## Point defects in crystals that contain tellurium: calculated maximum gap near the Fermi level and defect formation energy

We collect here the maximum gap near the Fermi level and defect formation energy of 14 point defects in crystals that contain tellurium. Each value was computed with PBE using VASP.

| crystal | crystal structure | defect | max. gap near the Fermi level (eV) | defect formation energy (eV) |
|---|---|---|---|---|
| ZnTe | zinc blende | Te interstitial, cell of 33 atoms | 0.9 | 2.6 |
| GeBi2Te2Se2 | – | Bi vacancy (next to 3 Se and 3 Te), sheet, cell of 27 atoms | 0.3 | 1.4 |
| Mg2TeS | P-4m2 | F interstitial, cell of 33 atoms | 1.8 | -3.5 |
| Zn2TeSe | P3m1 | Te interstitial, cell of 37 atoms | 0.3 | 2.3 |
| TeSe2 | P4_32_12 | Te vacancy, cell of 23 atoms | 0.6 | 0.6 |
| MgZnCdTe3 | P3m1 | Te vacancy (next to 1 Cd and 3 Zn), cell of 23 atoms | 1.1 | 2.5 |
| Zn4Te2SeS | Cm | Zn-on-S antisite, cell of 32 atoms | 0.7 | 3.8 |
| MgZn2CdTe4 | P-4m2 | Te vacancy (next to 2 Mg and 2 Zn), cell of 31 atoms | 1.3 | 3.1 |
| Mg2ZnCdTe4 | P3m1 | Cd vacancy, cell of 31 atoms | 1.2 | 2.6 |
| ScBi2SbTe4Se2 | – | Sb-on-Bi antisite (6-fold site), sheet, cell of 20 atoms | 0.9 | 0.3 |
| BiSbTe2Se | – | Sb-on-Bi antisite, sheet, cell of 35 atoms | 0.7 | 0.3 |
| Ga2TeSe | – | Se-on-Ga antisite (next to 1 Ga and 3 Se), sheet, cell of 36 atoms | 1.0 | 2.2 |
| ZnCd2Te3 | P3m1 | Te vacancy (site 4 of 6), cell of 35 atoms | 0.7 | 2.4 |
| Ga2CdTe4 | I-4 | Te-on-Ga antisite (site 2 of 2), cell of 35 atoms | 0.5 | 2.3 |

The Zn-on-S antisite in Zn4Te2SeS shows the highest defect formation energy in the table, with 3.8 eV. The F interstitial in Mg2TeS lies at the other end, with -3.5 eV. The maximum gap near the Fermi level varies without a clear dependence on the defect formation energy. The 7 crystals that contain zinc have a mean defect formation energy of 2.8 eV. The remaining crystals average 0.5 eV. The defects are neutral. Their energies refer to atoms exchanged with the pure elements.